# Table of band gap, effective hole mass and effective electron mass for crystals that contain sulfur

The following table gives band gap, effective hole mass and effective electron mass for 6 crystals that contain sulfur. The values were obtained with r2SCAN+rVV10, as implemented in VASP 6.6.1. The structures used here had been relaxed with rVV10 in a previous step.

```
crystal           band gap (eV)  hole mass (mₑ)  electron mass (mₑ)
GeBiSb3S7 (P3m1)            0.6           0.383               0.225
InGeSb3S7 (P3m1)            0.7           0.693               0.245
Ge4TeSe2S (Pm)              0.8           0.434               0.347
WS2 (P6_3/mmc)              1.1           0.661               0.568
ZrSn3S8 (P-3m1)             1.2           0.747               0.559
In2SiS3 (P-1)               1.7           0.556               0.433
```

The largest band gap belongs to In2SiS3 (1.7 eV). The smallest belongs to GeBiSb3S7 (0.6 eV). The band gap and the effective electron mass tend to rise together: a larger band gap usually comes with a larger effective electron mass. In2SiS3 and WS2 run against this tendency. The band gap is 1.7 eV for In2SiS3 and 1.1 eV for WS2, but the effective electron mass of In2SiS3, 0.433 mₑ, is smaller than that of WS2, 0.568 mₑ. Crystals that contain germanium, 3 in this table, reach a mean band gap of 0.7 eV. The remaining crystals have a mean of 1.3 eV.